Maximum shift of a host atom and maximum gap near the Fermi level of point defects in crystals that contain silicon

For 13 point defects in crystals that contain silicon I computed the maximum shift of a host atom and maximum gap near the Fermi level using r2SCAN as implemented in the unnamed code. The values are collected below.

\begin{tabular}{lrrrr}
\hline
crystal & crystal structure & defect & max. shift of a host atom (Å) & max. gap near the Fermi level (eV) \\
\hline
Zn2SiO4 & I-42d & Si vacancy, cell of 27 atoms & 0.35 & 1.66 \\
MgCdSiSnO6 & R3 & Cd-on-Sn antisite, cell of 70 atoms & 0.16 & 2.58 \\
Si3Sn & P-4m2 & Si-on-Sn antisite, +1.6\% biaxial strain in the (001) plane, cell of 32 atoms & 0.17 & 0.56 \\
SiC & P6\_3mc & Si vacancy (site 2 of 3), cell of 47 atoms & 0.32 & 0.67 \\
Si3SnC4 & P-43m & Sn vacancy, cell of 63 atoms & 0.05 & 0.90 \\
SiGe2Sn3N8 & Pm & Sn vacancy (site 1 of 3), cell of 27 atoms & 0.40 & 0.63 \\
SiGe3O8 & C2 & Si-on-Ge antisite (site 1 of 2), cell of 24 atoms & 0.14 & 4.86 \\
Ge2SiN4 & Cc & Si-on-Ge antisite (site 2 of 2), cell of 28 atoms & 0.09 & 3.18 \\
Ti2Pt2SiGe & R3m & Ge-on-Ti antisite (site 1 of 2), cell of 24 atoms & 0.04 & 0.46 \\
HfSiO4 & I4\_1/amd & Si-on-Hf antisite, cell of 36 atoms & 0.35 & 4.09 \\
SnSiO4 & P-42\_1m & Si vacancy, cell of 23 atoms & 0.18 & 2.37 \\
CdSiSnO5 & C2/c & Si-on-Sn antisite, cell of 48 atoms & 0.26 & 2.77 \\
SiGe & wurtzite & Ge-on-Si antisite, cell of 36 atoms & 0.04 & 0.65 \\
\hline
\end{tabular}

Knowing the maximum gap near the Fermi level of a crystal in this table tells me little about its maximum shift of a host atom.